Listed below are 6 crystals that contain sulfur with their minimum direct gap and volume per atom. These are calculated values, obtained with HSE06+D3(BJ) in VASP 6.6.1.

```
crystal,structure,minimum direct gap (eV),volume per atom (Å³)
SnS2,P6_3mc,2.38,21.7
InS,R3m,1.70,25.2
As3PS6,Pm,1.40,20.8
ZnS,P6_222,3.12,17.3
CS2,rutile,3.81,26.3
HgS,P3_221,2.14,22.9
```

As far as this table shows, the volume per atom gives no clear indication of the minimum direct gap.